A look at effective hole mass and density in crystals of space group Cm

Calculations with rev-vdW-DF2, run in VASP 6.6.1, supplied the effective hole mass and density of the 18 crystals of space group Cm collected in the table below. The mean atomic mass listed in the table is not a result of the calculations. It follows directly from the chemical formula.

```
crystal     mean atomic mass (u)  hole mass (mₑ)  density (g/cm³)
Al2B3PN4                   17.34             0.4             2.59
Al4Se3S                    47.11             0.5             3.23
Be2Br3Cl                   48.86             3.0             3.23
AlB4As2N3                  26.21             0.4             3.29
Ga3In5S8                   64.98             0.3             4.39
GaIn7S8                    70.62             0.2             4.54
Ge6Sn2SeS7                 61.04             0.5             4.59
CaSn3O4                    57.53             1.2             5.57
Sb4Te3S3                   96.60             0.2             5.66
SrSn3O4                    63.47             1.2             5.91
ZnGe2SnO4                  49.17             1.6             5.93
Mo4Te2SeS5                 73.19             1.1             6.01
CdSn3O4                    66.57             1.5             6.69
Hf2Se3S                   104.33             0.3             7.17
WMo3Te6Se2                116.27             2.0             7.95
SnPbO2                     89.48             1.5             7.98
W2SeS3                     90.47             0.7             8.07
WTeS                      114.50             1.1             8.60
```

In most cases, the crystals with the higher density are also the ones with the higher mean atomic mass. The trend does not always hold. ZnGe2SnO4 has a higher density than GaIn7S8 (5.93 g/cm³ against 4.54 g/cm³), yet its mean atomic mass is lower: 49.17 u compared with 70.62 u. Why is GaIn7S8 less dense than ZnGe2SnO4 when its atoms are heavier? Because they are packed less tightly, at 25.82 Å³ per atom against 13.77 Å³, and the extra space outweighs the extra mass. At one end of the range stands WTeS, whose density of 8.60 g/cm³ is the highest here. At the other end is Al2B3PN4, with 2.59 g/cm³.